**Computed density and lattice parameter a of crystals with the rock-salt structure**

Below are the density and lattice parameter a of 14 crystals with the rock-salt structure. These were computed, not measured. We used GFN1-xTB as run in tblite. The mean atomic mass in the table followed directly from each formula.

| crystal | density (g/cm³) | mean atomic mass (u) | a (Å) |
|---|---|---|---|
| PtSe | 12.2 | 137.0 | 5.31 |
| AgI | 6.7 | 117.4 | 6.14 |
| GeC | 6.6 | 42.3 | 4.40 |
| VN | 6.5 | 32.5 | 4.05 |
| GaAs | 6.1 | 72.3 | 5.40 |
| InP | 6.0 | 72.9 | 5.44 |
| CoSi | 5.5 | 43.5 | 4.71 |
| TiC | 5.1 | 29.9 | 4.28 |
| CuCl | 4.9 | 49.5 | 5.12 |
| BeSe | 4.9 | 44.0 | 4.93 |
| SiGe | 4.6 | 50.4 | 5.28 |
| BN | 3.8 | 12.4 | 3.52 |
| BP | 3.3 | 20.9 | 4.39 |
| AlP | 2.8 | 29.0 | 5.18 |

The highest density belonged to PtSe. It came to 12.2 g/cm³. The lowest belonged to AlP, at 2.8 g/cm³. Mean atomic mass and density tended to rise together. A higher mean atomic mass usually came with a higher density. SiGe went against this. Its mean atomic mass was higher than that of VN (50.4 u against 32.5 u). Yet its density was lower: 4.6 g/cm³ against 6.5 g/cm³. More room per atom made SiGe the less dense crystal. Its volume per atom was 18.37 Å³, against 8.33 Å³ for VN. The heavier atoms of SiGe did not outweigh this. Density is mean atomic mass over volume per atom. Another case went against the trend. We compared InP with GeC. The mean atomic mass was higher for InP (72.9 u against 42.3 u). The density of InP was lower than that of GeC, though (6.0 g/cm³ against 6.6 g/cm³). Why was InP less dense than GeC despite its heavier atoms? Its atoms took up more room, 20.07 Å³ against 10.64 Å³. Density is mean atomic mass divided by volume per atom, so the volume settled it. The 3 crystals that contain phosphorus had a mean density of 4.0 g/cm³. The others averaged 6.1 g/cm³.